Films that contain arsenic compared by mean nearest-neighbour distance and surface energy

For this exercise we calculated the mean nearest-neighbour distance and surface energy of 10 films that contain arsenic with SevenNet-l3i5, using SevenNet 0.13.0, and collected the results in the table.

\begin{tabular}{lrrrr}
\hline
crystal & crystal structure & film & mean nearest-neighbour distance (Å) & surface energy (J/m²) \\
\hline
In2SbAs(11-20) & R3m & 4.5 Å & 2.715 & 0.29 \\
Ba2AlAs(010) & Amm2 & 12.7 Å & 3.061 & 0.36 \\
InAs(11-20) & wurtzite & 8.7 Å & 2.664 & 0.41 \\
AlGaInAs3(11-20) & P3m1 & 8.3 Å & 2.497 & 0.50 \\
Ga2In3AsP4(11-20) & R3m & 8.2 Å & 2.449 & 0.56 \\
Al2Ga3As5(100) & I-4m2 & 8.0 Å & 2.458 & 0.59 \\
GaIn2As2N(100) & I-4m2 & 6.0 Å & 2.325 & 0.60 \\
CaCo2As2(101) & I4/mmm & 11.2 Å & 2.436 & 0.74 \\
FeSbAs(100) & Pmn2\_1 & 4.6 Å & 2.375 & 0.88 \\
Co2AsP(010) & Pmn2\_1 & 5.2 Å & 2.265 & 1.57 \\
\hline
\end{tabular}

Crystals with a larger mean nearest-neighbour distance mostly have a lower surface energy, although this is a tendency rather than a strict rule. A counterexample is found in Ba2AlAs(010) and In2SbAs(11-20): 3.061 Å against 2.715 Å in mean nearest-neighbour distance, so Ba2AlAs(010) has the larger mean nearest-neighbour distance, but 0.36 J/m² against 0.29 J/m² in surface energy, so its surface energy is higher. Of the crystals in the table, Ba2AlAs(010) has the largest mean nearest-neighbour distance, 3.061 Å, and Co2AsP(010) has the smallest, 2.265 Å.